Here are calculated values for 14 crystals that contain magnesium, covering formation energy, Debye temperature, minimum optical phonon frequency and density, obtained with PET-OMat-S using UPET.

| crystal | formation energy (eV/atom) | elastic Debye temperature (K) | min. optical phonon at Γ (cm⁻¹) | density (g/cm³) |
|---|---|---|---|---|
| Mg14ZnIn (Amm2) | −0.02 | 312 | 58.2 | 2.43 |
| Mg4VN4 (P-43m) | −0.39 | 713 | 165.9 | 3.03 |
| Mg7Te5Se2 (R3m) | −0.97 | 195 | 19.9 | 3.55 |
| MgSnAsP (I2_12_12_1) | −0.31 | 285 | 74.5 | 3.82 |
| Mg2AlCuSe4 (I-42m) | −0.93 | 274 | 68.5 | 3.86 |
| Mg3Sb2 (P-3m1) | −0.35 | 215 | 71.4 | 3.96 |
| Mg2Zn2TeSe3 (Fmm2) | −0.88 | 241 | 64.1 | 4.20 |
| MgZnTeSe (R3m) | −0.84 | 225 | 47.3 | 4.33 |
| Mg2BeCd2Te5 (R3m) | −0.56 | 179 | 21.4 | 4.66 |
| MgCd3HgS5 (R3m) | −0.69 | 220 | 24.9 | 4.67 |
| MgCdHgS3 (P3m1) | −0.72 | 217 | 29.6 | 4.73 |
| KNdMgHg (F-43m) | 0.03 | 153 | 49.8 | 5.43 |
| MgMnBi (half-Heusler) | 0.16 | 133 | 139.8 | 6.66 |
| MgAuSb (half-Heusler) | −0.40 | 167 | 107.9 | 8.19 |

The Debye temperature spans from 133 K for MgMnBi up to 713 K for Mg4VN4. Crystals with a higher density tend to have a lower Debye temperature, though the trend is not strict. This does not hold for Mg2Zn2TeSe3 and Mg7Te5Se2: the density of Mg2Zn2TeSe3 is higher (4.20 g/cm³ compared with 3.55 g/cm³), but its Debye temperature is higher, 241 K against 195 K. A further case that does not fit is MgZnTeSe compared with Mg3Sb2: even with the higher density of the two, 4.33 g/cm³ against 3.96 g/cm³, MgZnTeSe shows a higher Debye temperature of 225 K, while Mg3Sb2 sits at 215 K.